## Volume per atom, elastic constant C12 and effective hole mass of crystals that contain calcium

The unnamed code was used with PBEsol for all entries. The table holds volume per atom, elastic constant C12 and effective hole mass. It covers 15 crystals that contain calcium.

```
crystal	structure	volume per atom (Å³)	C12 (GPa)	hole mass (mₑ)
SrCaTe2	P4/mmm	33.72	34.58	0.312
CaGaInTe4	I-4	32.03	16.17	0.493
BaSr2CaSb2O	I4mm	30.19	22.67	0.236
Ca4In4Sb3As	R3m	29.57	24.24	0.487
Sr2Ca2BiSbO	I4mm	27.40	30.75	0.223
CaCdSn2P4	I-4	26.77	50.23	0.272
CaLiBi	P4/nmm	25.78	12.71	0.163
CaWS4	I4_1/a	23.32	33.83	1.153
Ca6SeS5	P-62m	23.16	39.69	0.460
Ba4CaO5	I4/m	19.22	53.77	0.924
CaLiP	P-62m	18.83	23.52	0.315
Ca3MgC4N8	R-3m	13.33	39.32	0.881
CaMg2N2	P-3m1	13.00	65.28	0.458
Ca2SiGeN4	I-4	12.43	74.24	0.969
CaLa2SiO6	R-3	12.21	106.62	1.449
```

The elastic constant C12 and the volume per atom tend to move in opposite directions. A higher elastic constant C12 usually comes with a smaller volume per atom. SrCaTe2 and CaLiBi break this trend. SrCaTe2 has the higher elastic constant C12 of the two, 34.58 GPa against 12.71 GPa. Yet its volume per atom is larger: 33.72 Å³ against 25.78 Å³. The elastic constant C12 of Ca6SeS5 is 39.69 GPa. The elastic constant C12 of Ca3MgC4N8 is 39.32 GPa, nearly the same. The volume per atom is 23.16 Å³ for Ca6SeS5 and 13.33 Å³ for Ca3MgC4N8.